We calculated the elastic constant C12 and minimum optical phonon frequency of 10 crystals of space group P-6m2 with r2SCAN, using the unnamed plane-wave code, and collected the results in the table below.

```
crystal    C12 (GPa)  min. optical phonon at Γ (cm⁻¹)
TaNb3N4        226.6                           110.89
TaCo6W         200.1                           107.43
NbMo3N4        193.7                           129.93
TiNb2N3        185.2                           161.99
TiNb3C2N2      183.7                           106.73
HfWN2          183.1                           126.14
ZrHfNb2N4      182.2                            85.11
HfNbC2         129.1                            92.05
InAg2Au         77.0                            47.29
La3ScGe3        54.9                            68.57
```

The minimum optical phonon frequency and the elastic constant C12 mostly move together here. A crystal with a higher minimum optical phonon frequency usually also has a higher elastic constant C12. The trend does not hold for TiNb2N3 and TaNb3N4. The minimum optical phonon frequency is 161.99 cm⁻¹ for TiNb2N3 and 110.89 cm⁻¹ for TaNb3N4, while the elastic constant C12 is 185.2 GPa for TiNb2N3, which is lower than the 226.6 GPa of TaNb3N4.

A further exception shows up for HfWN2 and TaCo6W. With 126.14 cm⁻¹ against 107.43 cm⁻¹, HfWN2 has the higher minimum optical phonon frequency of the two, while its elastic constant C12 (183.1 GPa) is lower than that of TaCo6W (200.1 GPa). Looking at the elastic constant C12, TaNb3N4 comes out on top with 226.6 GPa, and La3ScGe3 comes last with 54.9 GPa.